Here are 9 crystals of space group Pmc2_1 that contain nitrogen with their formation energy and lattice parameter c. None of these numbers were measured. They come from PBE calculations run in VASP 6.6.1. The mean atomic mass is bookkeeping. It follows from the formula of each crystal.

```
crystal  formation energy (eV/atom)  c (Å)  mean atomic mass (u)
TaWN2                         -0.62  5.051                  98.2
AlGaAsN                       -0.43  5.878                  46.4
AlGaSbN                       -0.19  6.513                  58.1
Ta2NbN3                       -1.18  5.235                  82.8
Ga2PN                         -0.28  5.811                  46.1
Al2PN                         -0.83  5.651                  24.7
GaAl3N4                       -1.17  5.082                  25.8
In2PN                          0.02  6.345                  68.7
InAlN2                        -0.62  5.424                  42.5
```

There is a clear trend. A larger lattice parameter c tends to come with a higher formation energy. A few crystals may break it. Not every crystal fits. Ta2NbN3 has a larger lattice parameter c than TaWN2, 5.235 Å against 5.051 Å. Yet its formation energy is lower, -1.18 eV/atom against -0.62 eV/atom. Look at Al2PN 5.651 Å, Ga2PN 5.811 Å, In2PN 6.345 Å. Only one element changes, down a single group, and the lattice parameter c goes up every time. Compare TaWN2 and GaAl3N4. Their lattice parameter c barely differs: 5.051 Å against 5.082 Å. Their formation energy does: -0.62 eV/atom against -1.17 eV/atom.